# Calculated minimum optical phonon frequency and mean nearest-neighbour distance of crystals that contain niobium

All values of minimum optical phonon frequency and mean nearest-neighbour distance in the table refer to 16 crystals that contain niobium and were computed with tblite 0.8.0 at the GFN1-xTB level.

```
crystal     structure  min. optical phonon at Γ (cm⁻¹)  mean nearest-neighbour distance (Å)
Nb7V           I4/mmm                             90.2                                 2.83
NbW6             Fmmm                             44.2                                 2.78
HfNb3S8         I-42m                             35.9                                 2.46
Nb4Se3           R-3m                             30.4                                 2.65
NbMoS4            R3m                             19.7                                 2.45
NbW2MoS8        P-6m2                             13.1                                 2.43
NbMo3Se8         Pmm2                             12.0                                 2.56
NbWMo2S8         P3m1                             11.7                                 2.44
NbMo3Se4S4       P3m1                             11.2                                 2.50
TiNbS4           Cmmm                            -27.2                                 2.36
NbSi3Ge2C2       P3m1                            -30.1                                 2.13
NbSi4Ge2C3       P3m1                            -34.7                                 2.08
NbSi4Ge6Sn       C222                            -64.3                                 2.45
Ti2NbMoS8        C2/m                            -85.8                                 2.37
NbMoS4           P2/m                           -117.1                                 2.42
NbRu3O8          Cmmm                           -118.4                                 1.94
```

The minimum optical phonon frequency and the mean nearest-neighbour distance tend to increase together, so that crystals whose minimum optical phonon frequency is higher mostly show a larger mean nearest-neighbour distance. Not all pairs follow the trend. For NbW2MoS8, the minimum optical phonon frequency is higher than for NbMo3Se4S4 (13.1 cm⁻¹ against 11.2 cm⁻¹), while the mean nearest-neighbour distance of NbW2MoS8 (2.43 Å) is smaller than that of NbMo3Se4S4 (2.50 Å). The minimum optical phonon frequency ranges from -118.4 cm⁻¹ for NbRu3O8 to 90.2 cm⁻¹ for Nb7V. In the phonon frequencies listed in this table, negative values denote imaginary frequencies, which indicate that the structure is not stable in this form.